For 13 point defects in crystals that contain phosphorus we calculated the maximum atomic spin moment and maximum gap near the Fermi level with r2SCAN in the unnamed code, and the results are in the table below. Before these calculations, all structures were relaxed with PBE.

| crystal | crystal structure | defect | max. spin moment of an atom (μB) | max. gap near the Fermi level (eV) |
|---|---|---|---|---|
| SrFe2P4O14 | P-1 | Fe-on-P antisite (site 2 of 2), cell of 42 atoms | 3.99 | 0.94 |
| KCrP2S7 | C2 | 14.3% As | 2.67 | 1.18 |
| SnPN3 | Amm2 | P vacancy, cell of 29 atoms | 1.05 | 0.59 |
| TiVP4O14 | P1 | V-on-P antisite (site 2 of 4), cell of 40 atoms | 0.81 | 1.18 |
| Sc2P3H3O9 | P6_3/m | Sc vacancy, cell of 33 atoms | 0.45 | 4.49 |
| Al5As3P2 | R3m | Al vacancy (site 3 of 5), cell of 69 atoms | 0.31 | 1.34 |
| TiPN3 | Amm2 | C-doped, cell of 30 atoms | 0.29 | 0.59 |
| GaInAsP | Cm | P interstitial, cell of 37 atoms | 0.17 | 0.42 |
| Al2P3H3O9 | P6_3/m | F-doped, cell of 34 atoms | 0.11 | 2.72 |
| GaInP2 | Pmn2_1 | P vacancy (next to 1 Ga and 3 In), −2.25% biaxial strain in the (001) plane, cell of 31 atoms | 0.10 | 0.35 |
| AgBiP2S6 | – | Pb-doped, sheet, cell of 30 atoms | 0.07 | 1.04 |
| In2PO5 | P-1 | N-doped, cell of 32 atoms | 0.07 | 0.94 |
| Y2P3H6F3 | P321 | P interstitial, cell of 43 atoms | 0.06 | 1.98 |

The largest maximum gap near the Fermi level in the table belongs to the Sc vacancy in Sc2P3H3O9 (4.49 eV), the smallest maximum gap near the Fermi level to the P vacancy in GaInP2 (0.35 eV). The maximum gap near the Fermi level and the maximum atomic spin moment show no obvious trend against each other in this set. If we split the table, the 3 crystals that contain hydrogen average 3.06 eV in maximum gap near the Fermi level, and the remaining ones 0.86 eV.